# Calculated electron affinity and band gap of sheets that contain antimony

The table lists the electron affinity and band gap of 7 sheets that contain antimony. All values were calculated with LDA in PySCF. The atomic positions and cell shapes had been optimised with r2SCAN+D3(BJ) in advance.

```
crystal              form  electron affinity (eV)  band gap (eV)
BiSbSe3          3 layers                    5.23           0.29
BiSb3Te3Se3  single layer                    4.84           0.51
BiSbTe3          2 layers                    4.69           0.48
Bi4Sb2Te9    single layer                    4.66           0.70
Sb2Te3       single layer                    4.54           0.67
AgSbP2Se6        2 layers                    4.54           1.11
Sb2S3            2 layers                    4.40           1.15
```

Sb2S3 shows the largest band gap in the table, with 1.15 eV. BiSbSe3 lies at the other end, with 0.29 eV. In most cases, a larger band gap goes with a smaller electron affinity. One exception concerns BiSb3Te3Se3 and BiSbTe3. Of the two, BiSb3Te3Se3 has the larger band gap, at 0.51 eV compared with 0.48 eV. Its electron affinity of 4.84 eV is nevertheless larger than the 4.69 eV found for BiSbTe3. The mean band gap is 0.49 eV over the 4 crystals that contain bismuth. Over all other crystals it is 0.98 eV.